The band gap and maximum atomic spin moment of 17 crystals that contain oxygen are shown below. They were computed with GPAW at the r2SCAN+D3(BJ) level.

```
crystal      structure  band gap (eV)  max. spin moment of an atom (μB)
CuPbH12N2O6        P-1           1.51                              0.65
CuSiH12N2O6        P-1           1.56                              0.66
CuGeH12N2O6        P-1           1.63                              0.66
CuSnH12N2O6        P-1           1.70                              0.66
CuH4Cl2O2         Pmna           1.36                              0.67
CuAs2O4       P4_2/mbc           1.62                              0.69
CuGeO3            Pmma           0.95                              0.70
CuSiO3            Pmma           1.33                              0.70
CoO2         CdI2 type           0.00                              0.71
MoO2          fluorite           1.31                              1.78
MoO2          I4_1/amd           0.00                              1.81
MoO2            rutile           0.00                              1.81
MnC2O6          P2_1/c           2.19                              2.98
Ca2FeClO3       P4/nmm           0.00                              3.89
Cd2FeClO3       P4/nmm           0.00                              3.90
MnH4SCl2O           C2           2.86                              4.43
MnH4Cl2O2         C2/m           2.85                              4.45
```

- In this table, the maximum atomic spin moment and the band gap show no clear relation.
- MnH4Cl2O2 has the largest maximum atomic spin moment in the table (4.45 μB). The smallest belongs to CuPbH12N2O6 (0.65 μB).
- MoO2 (fluorite) and MoO2 (rutile) show how the band gap can differ at a similar maximum atomic spin moment. The maximum atomic spin moment is 1.78 μB and 1.81 μB. The band gap is 1.31 eV and 0.00 eV.